Calculations with PET-OMat-S, run in UPET, supply the Poisson's ratio, estimated Vickers hardness, density and Debye temperature of the 6 crystals of space group Cc in the table.

```
crystal	Poisson's ratio	estimated Vickers hardness (GPa)	density (g/cm³)	elastic Debye temperature (K)
Ge2SnN4	0.2858	11	5.9	497.9
Ge2SiN4	0.2618	18	5.0	721.0
AlInBSb3	0.2675	4	5.2	260.9
AlGaInAs3	0.2622	5	4.7	295.3
In3AsP2	0.2676	4	4.8	271.9
Al3As2P	0.2575	6	3.2	421.1
```

The density ranges from 3.2 g/cm³ for Al3As2P to 5.9 g/cm³ for Ge2SnN4. The table shows a tendency for the density to increase along with the Poisson's ratio. One exception involves AlGaInAs3 and Ge2SiN4. Although AlGaInAs3 has the higher Poisson's ratio, with 0.2622 against 0.2618, its density of 4.7 g/cm³ is lower than that of Ge2SiN4, 5.0 g/cm³. A mean density of 4.2 g/cm³ characterizes the 3 crystals that contain arsenic, while the remaining crystals average 5.4 g/cm³.